The net spin moments per atom of crystals that contain europium

This table collects 13 crystals that contain europium together with their net spin moments per atom. The values come from calculations with PBEsol, run in FLEUR. Keep in mind that the structures were first relaxed with PBE, and only then were the values calculated with another method. You do not need a calculation for the mean atomic mass: it comes straight from the formula.

| crystal | structure | mean atomic mass (u) | net moment per atom (μB) |
|---|---|---|---|
| Eu3FeO | Pm-3m | 105.5 | 4.724 |
| Eu2CdHg | Heusler | 154.2 | 3.526 |
| Eu2AlHg | Heusler | 132.9 | 3.488 |
| EuSe | rock salt | 115.5 | 3.484 |
| Eu3CoO4 | Pm-3m | 72.4 | 2.767 |
| BaEu3O4 | Pm-3m | 82.2 | 2.611 |
| NaEuCd2 | P4/mmm | 99.9 | 1.806 |
| NaEuZn2 | P4/mmm | 76.4 | 1.782 |
| EuZnAlP2 | P2_1/m | 61.3 | 1.398 |
| EuAl2In2 | Imm2 | 87.1 | 1.397 |
| EuAl2Ga2 | I4/mmm | 69.1 | 1.396 |
| EuCd2As2 | P-3m1 | 105.3 | 1.394 |
| EuZnAlP2 | P3m1 | 61.3 | 1.391 |

There is a tendency here: a larger net spin moment per atom usually goes along with a higher mean atomic mass. The trend is not followed by Eu3CoO4 and EuCd2As2. The net spin moment per atom of Eu3CoO4 is larger (2.767 μB, against 1.394 μB for EuCd2As2), while the mean atomic mass of Eu3CoO4, at 72.4 u, is lower than the 105.3 u of EuCd2As2. We can split the table into two groups: 3 crystals that contain oxygen, with a mean net spin moment per atom of 3.367 μB, and the rest, with a mean of 2.106 μB. The net spin moment per atom is almost equal for Eu2CdHg (3.526 μB) and EuSe (3.484 μB). Their mean atomic mass, however, differs clearly, with 154.2 u for Eu2CdHg and 115.5 u for EuSe.